Films that contain iron: mean nearest-neighbour distance and surface energy

We consider 14 films that contain iron. Their mean nearest-neighbour distance and surface energy were calculated with LAMMPS at the MEAM level and are listed below.

| crystal | crystal structure | film | mean nearest-neighbour distance (Å) | surface energy (J/m²) |
|---|---|---|---|---|
| Fe3Pt(311) | Cu3Au type | 4.4 Å | 2.5179 | 2.69 |
| FePt(11-20) | R-3m | 4.0 Å | 2.5331 | 2.56 |
| Fe2Co(100) | Fmmm | 7.1 Å | 2.4217 | 2.39 |
| FeCo(001) | Imma | 4.0 Å | 2.4185 | 2.38 |
| Fe3Ni2(001) | Immm | 13.3 Å | 2.4616 | 2.19 |
| MnFe2Co2(001) | C2/m | 13.6 Å | 2.4079 | 2.18 |
| Fe3Co2Ni(11-20) | P-3m1 | 4.0 Å | 2.4108 | 2.13 |
| Fe3CoNi2(010) | C2/m | 7.2 Å | 2.4324 | 2.12 |
| FeNi(010) | Cmmm | 10.8 Å | 2.4717 | 2.09 |
| Fe3Ni(111) | Cu3Au type | 6.2 Å | 2.5039 | 2.01 |
| FeCo2(0001) | CdI2 type | 18.5 Å | 2.4942 | 1.91 |
| Fe2CoNi3(100) | C2 | 8.1 Å | 2.4738 | 1.89 |
| FeCoNi2(110) | Pmm2 | 6.1 Å | 2.4639 | 1.82 |
| Fe5Ni(11-20) | R-3m | 3.9 Å | 2.3916 | 1.44 |

FePt(11-20) shows the largest mean nearest-neighbour distance in the table (2.5331 Å), while the smallest belongs to Fe5Ni(11-20) (2.3916 Å). The mean nearest-neighbour distance does not follow the surface energy in any evident way here.